Calculated substitution energy and gap between filled and empty levels for point defects in crystals that contain oxygen

Here are 7 point defects in crystals that contain oxygen with their substitution energy and gap between filled and empty levels. Every value comes from an LDA calculation in Quantum ESPRESSO 7.5.

\begin{tabular}{lrrrr}
\hline
crystal & crystal structure & defect & substitution energy (eV) & gap between filled and empty levels (eV) \\
\hline
ZnAl2O4 & spinel & Mg-doped, cell of 28 atoms & -2.58 & 4.44 \\
FeH2SO5 & C2/c & F-doped, cell of 36 atoms & 1.22 & 0.00 \\
HfGeO4 & Cmmm & In-doped, cell of 24 atoms & 1.90 & 0.00 \\
ScIn3O6 & R3 & Pb-doped, cell of 40 atoms & 2.39 & 0.00 \\
Al2O3 & C2/m & Ga-doped, cell of 30 atoms & 2.91 & 4.46 \\
SiO2 & P4\_12\_12 & B-doped, cell of 24 atoms & 4.15 & 0.13 \\
Si2N2O & Cmc2\_1 & Cl-doped, cell of 30 atoms & 6.72 & 0.11 \\
\hline
\end{tabular}

Knowing the substitution energy here tells you little about the gap between filled and empty levels.